The table below lists the minimum direct gap and effective electron mass of 13 crystals of space group Pm that contain nitrogen. All values were calculated with GLLB-SC in GPAW. The geometries used here come from an earlier relaxation with PBE, not with the method that produced the tabulated values.

| crystal | minimum direct gap (eV) | electron mass (mₑ) |
|---|---|---|
| AlIn3N4 | 1.03 | 0.11 |
| SiGePbN4 | 1.45 | 0.26 |
| SiGeSnN4 | 2.91 | 0.29 |
| Si2Ge3SnN8 | 3.61 | 0.30 |
| Sc4Ga3BN8 | 3.66 | 0.34 |
| Si2Ge3PbN8 | 2.41 | 0.35 |
| Si3Ge3N8 | 4.98 | 0.36 |
| HfSiGeN4 | 3.71 | 0.38 |
| Si5GeN8 | 6.23 | 0.43 |
| Si5PbN8 | 2.96 | 0.58 |
| Hf3Si3N8 | 4.01 | 0.59 |
| HfSi5N8 | 5.08 | 0.92 |
| ZrSi5N8 | 4.70 | 1.13 |

Of all entries, ZrSi5N8 has the largest effective electron mass (1.13 mₑ) and AlIn3N4 has the smallest effective electron mass (0.11 mₑ). As a rough rule in this set, the larger the effective electron mass, the larger the minimum direct gap, with some pairs breaking the pattern. The trend does not hold for Si5PbN8 compared with Si3Ge3N8. Although Si5PbN8 has the larger effective electron mass, 0.58 mₑ against 0.36 mₑ, its minimum direct gap of 2.96 eV is smaller than the 4.98 eV of Si3Ge3N8. These results do not show that every listed crystal can be made. Several may exist only on paper.